Computed formation energy, mean nearest-neighbour distance, density and Poisson's ratio across crystals that contain hafnium

We ran SevenNet-l3i5 calculations in SevenNet 0.13.0 for 8 crystals that contain hafnium, and the table shows the resulting formation energy, mean nearest-neighbour distance, density and Poisson's ratio.

```
crystal        structure  formation energy (eV/atom)  mean nearest-neighbour distance (Å)  density (g/cm³)  Poisson's ratio
HfTiN2O               Cc                      -2.068                               1.9673              7.7             0.32
CaHf4Zn2SnO12       Immm                      -2.752                               2.1156              7.9             0.31
HfSiSn2O8           Immm                      -2.250                               1.9266              6.9             0.30
Sr2HfRuO6         P4/mmm                      -2.548                               2.1822              6.9             0.30
ZrHf6TiN8             Cm                      -1.726                               2.2490             11.9             0.30
SrHf2SnO6         P4/mmm                      -2.893                               2.2375              7.7             0.29
Ba2HfNbO6         P4/mmm                      -3.055                               2.2558              7.3             0.28
ZrHfTi2Si8            Pm                      -0.583                               2.5419              5.3             0.27
```

The mean nearest-neighbour distance mostly runs against the Poisson's ratio: when the Poisson's ratio is higher, the mean nearest-neighbour distance is usually smaller. One exception is CaHf4Zn2SnO12. Its Poisson's ratio is higher than that of HfSiSn2O8 (0.31 against 0.30), yet its mean nearest-neighbour distance is larger (2.1156 Å against 1.9266 Å). Among the crystals in the table, HfTiN2O has the highest Poisson's ratio at 0.32, and ZrHfTi2Si8 has the lowest at 0.27.